### Gap between filled and empty levels and change in volume per atom for a set of tellurium-doped crystals that contain selenium

This table summarizes calculated values of gap between filled and empty levels and change in volume per atom for 10 tellurium-doped crystals that contain selenium. Each value comes from PBEsol, as implemented in the unnamed plane-wave code.

```
crystal,crystal structure,defect,gap between filled and empty levels (eV),change in volume (%)
Mg2ZnSe2S,Cmc2_1,"Te-doped, cell of 48 atoms",2.30,0.981
MgCdSeS,Pmm2,"Te-doped, cell of 32 atoms",1.45,1.394
NaCrSe2,R-3m,"Te-doped, cell of 28 atoms",0.71,1.815
Cd4Se3S,Cm,"Te-doped, cell of 32 atoms",0.49,1.274
CdSe,wurtzite,"Te-doped, cell of 36 atoms",0.14,1.692
Ga4CdSb4Se,R3m,"Te-doped, cell of 30 atoms",0.00,1.142
GaCdSbSe,R3m,"Te-doped, cell of 52 atoms",0.00,0.666
Ga4SnSb2Se,I-42m,"Te-doped, cell of 32 atoms",0.00,1.099
GaCuSe2,I-42d,"Te-doped, cell of 32 atoms",0.00,1.884
In3AgP2Se2,P-4m2,"Te-doped, cell of 32 atoms",0.00,2.878
```

The 3 crystals that contain sulfur have a mean gap between filled and empty levels of 1.41 eV, compared with 0.12 eV for the rest. The gap between filled and empty levels does not follow the change in volume per atom in any recognizable way across these crystals.